Density of states near the Fermi level and Fermi velocity of crystals that contain carbon, calculated values

I computed the density of states near the Fermi level and Fermi velocity for 12 crystals that contain carbon with PW91, using FLEUR, and collect the results in the following table. Before these calculations, I relaxed the crystal structures with PBE. The column of mean atomic mass needs no calculation, since the formula determines it.

```
crystal  structure  DOS within 0.2 eV of the Fermi level (states/eV per atom)  mean atomic mass (u)  mean Fermi velocity (×10⁵ m/s)
TiInCN      P4/mmm                                                       0.33                    47                           5.138
NbC      rock salt                                                       0.37                    52                           7.957
NbMoCN         R3m                                                       0.39                    54                           5.206
ZrInCN      P4/mmm                                                       0.21                    58                           7.337
HfNbCN        P3m1                                                       0.17                    74                           4.666
TaNbC2      P4/mmm                                                       0.34                    74                           8.523
TaNbCN        P3m1                                                       0.52                    75                           3.662
NbWCN         P3m1                                                       0.26                    76                           3.801
ZrTaSiC        R3m                                                       0.64                    78                           4.013
TaNbSiC        R3m                                                       0.68                    78                           4.907
HfTaCN        P3m1                                                       0.20                    96                           4.841
TaWC          P3m1                                                       0.34                   126                           6.560
```

Among these crystals, the density of states near the Fermi level of TaNbSiC is highest, at 0.68 states/eV per atom, while that of HfNbCN is lowest, at 0.17 states/eV per atom. Knowing the mean atomic mass of a crystal in this table tells me little about its density of states near the Fermi level.

Although TaNbCN and NbWCN have nearly equal mean atomic masses, 75 u and 76 u, their densities of states near the Fermi level of 0.52 states/eV per atom and 0.26 states/eV per atom are clearly different. Averaged over the 7 crystals that contain nitrogen, the density of states near the Fermi level is 0.30 states/eV per atom. The remaining crystals average 0.47 states/eV per atom.